Here are 9 crystals of two elements with their density of states near the Fermi level and Fermi velocity, calculated with RPBE+SOC using Elk 10.4.9. All structures had been relaxed beforehand with PBE. Keep in mind that the mean atomic mass comes from the formula, not from the calculations.

```
crystal             DOS within 0.2 eV of the Fermi level (states/eV per atom)  mean Fermi velocity (×10⁵ m/s)  mean atomic mass (u)
Ru3Si (Fm-3m)                                                           1.308                             2.0                 82.82
FeNi (CsCl type)                                                        1.570                             2.0                 57.27
FePt (CsCl type)                                                        1.327                             2.5                125.46
Pt3Sn (Cu3Au type)                                                      0.293                             2.5                175.99
Fe3Si (Fm-3m)                                                           0.740                             2.5                 48.91
GaPt3 (Cu3Au type)                                                      0.627                             3.3                163.74
InPt3 (Cu3Au type)                                                      0.718                             3.4                175.01
AlPt3 (Cu3Au type)                                                      0.656                             3.5                153.06
Mo3Si (Fm-3m)                                                           0.731                             4.3                 78.98
```

Crystals with a higher density of states near the Fermi level mostly have a lower mean atomic mass, though not in every case. Against this, FePt has a higher density of states near the Fermi level than Fe3Si (1.327 states/eV per atom against 0.740 states/eV per atom), while its mean atomic mass is higher: 125.46 u against 48.91 u.